## Calculated minimum direct gaps for crystals of three elements

For 17 crystals of three elements I calculated the minimum direct gaps with HSE06, using Quantum ESPRESSO. The results are in the table. The structures were relaxed beforehand with PBEsol, not with the method used here. The mean atomic mass needs no calculation beyond the formula itself.

| crystal | minimum direct gap (eV) | mean atomic mass (u) |
|---|---|---|
| ScAuO2 (P6_3/mmc) | 3.1 | 68 |
| La4Hf3O12 (R-3) | 5.6 | 68 |
| CaCd2P2 (P-3m1) | 1.7 | 65 |
| LaYO3 (R-3c) | 5.8 | 55 |
| LuScO3 (P3m1) | 5.8 | 54 |
| LuAlO3 (P3m1) | 4.9 | 50 |
| Rb2K3Cl5 (C2/m) | 6.6 | 47 |
| LaScO3 (R-3c) | 5.8 | 46 |
| Ba2RuH6 (Fm-3m) | 3.4 | 42 |
| SrTiO3 (Amm2) | 3.8 | 37 |
| LiZnP (half-Heusler) | 2.6 | 34 |
| NaNbO3 (Amm2) | 4.4 | 33 |
| LiNbO3 (Amm2) | 4.8 | 30 |
| CaMgF4 (P4/mmm) | 8.6 | 23 |
| LiAlSi (half-Heusler) | 2.3 | 21 |
| Li2PdH4 (I4/mmm) | 3.2 | 18 |
| Li2NiH4 (I4/mmm) | 2.4 | 11 |

The minimum direct gap ranges from 1.7 eV for CaCd2P2 to 8.6 eV for CaMgF4. The mean atomic mass and the minimum direct gap do not appear to be related in any clear way here. The 5 crystals that contain lithium have a mean minimum direct gap of 3.1 eV, the others one of 5.0 eV.